Crystals that contain selenium: maximum zone-centre phonon frequency without LO shift, formation energy and minimum optical phonon frequency

Using VASP with PBE, we obtained the maximum zone-centre phonon frequency without LO shift, formation energy and minimum optical phonon frequency of 6 crystals that contain selenium, listed in the table below.

```
crystal     structure  max. phonon at Γ, no LO shift (cm⁻¹)  formation energy (eV/atom)  min. optical phonon at Γ (cm⁻¹)
LiIn2CuSe4        I-4                                 339.9                       -0.66                               58
CaPbSe2        P4/mmm                                 147.3                       -1.29                               48
MgZn2SeS2       I-4m2                                 350.6                       -0.96                               65
NaAu3Se2        P-3m1                                 234.3                       -0.31                              -39
CdHgTeSe         Pmm2                                 157.2                       -0.35                               23
GaInTeSe           C2                                 223.0                       -0.34                              -36
```

In most pairs of crystals, the one with the higher formation energy has the lower minimum optical phonon frequency. LiIn2CuSe4 and CaPbSe2 go against this tendency. LiIn2CuSe4 has the higher formation energy (-0.66 eV/atom against -1.29 eV/atom), yet its minimum optical phonon frequency, 58 cm⁻¹, is higher than that of CaPbSe2, 48 cm⁻¹. Of all entries, NaAu3Se2 has the highest formation energy, -0.31 eV/atom, and CaPbSe2 the lowest, -1.29 eV/atom.

In the phonon table, imaginary frequencies are written as negative numbers. Their presence means that this form of the structure is not stable.